The table lists the Young's modulus and transverse speed of sound of 11 crystals that contain zinc, calculated with HSE06 in the unnamed plane-wave code. Unlike the other columns, the mean atomic mass comes directly from the formula, not from the calculations.

| crystal | structure | Young's modulus (GPa) | mean atomic mass (u) | transverse speed of sound (km/s) |
|---|---|---|---|---|
| Y3Zn2Pd | P4/mmm | 90.8 | 83.98 | 2.396 |
| Y3Zn2Ag | P4/mmm | 88.3 | 84.22 | 2.417 |
| Zn3Be3TeSe5 | Cm | 91.9 | 62.14 | 2.716 |
| ZnGaCuS3 | Cm | 91.8 | 49.14 | 2.894 |
| ZnS | R3m | 89.2 | 48.72 | 2.909 |
| LaZnSi | P6_3/mmc | 148.6 | 77.46 | 3.311 |
| MgZnO2 | P3m1 | 131.9 | 30.42 | 3.405 |
| ZnSnO3 | R3c | 225.4 | 46.42 | 3.541 |
| ZnGeP2 | P-4m2 | 132.8 | 49.99 | 3.606 |
| Zn2SiSnO6 | R3 | 289.8 | 37.35 | 4.204 |
| Sc3ZnO | Pm-3m | 201.3 | 43.25 | 4.415 |

The highest transverse speed of sound in the table belongs to Sc3ZnO (4.415 km/s), the lowest to Y3Zn2Pd (2.396 km/s). As a tendency, the Young's modulus grows with the transverse speed of sound across these crystals.

Compare ZnS and Zn3Be3TeSe5: the transverse speed of sound is 2.909 km/s for ZnS and 2.716 km/s for Zn3Be3TeSe5, yet the Young's modulus of ZnS, 89.2 GPa, is lower than that of Zn3Be3TeSe5, 91.9 GPa. The Young's modulus of ZnSnO3 is 225.4 GPa and that of ZnGeP2 is 132.8 GPa, although their transverse speed of sound is nearly the same: 3.541 km/s against 3.606 km/s. A mean transverse speed of sound of 3.891 km/s holds for the 4 crystals that contain oxygen, and a mean of 2.893 km/s for all others.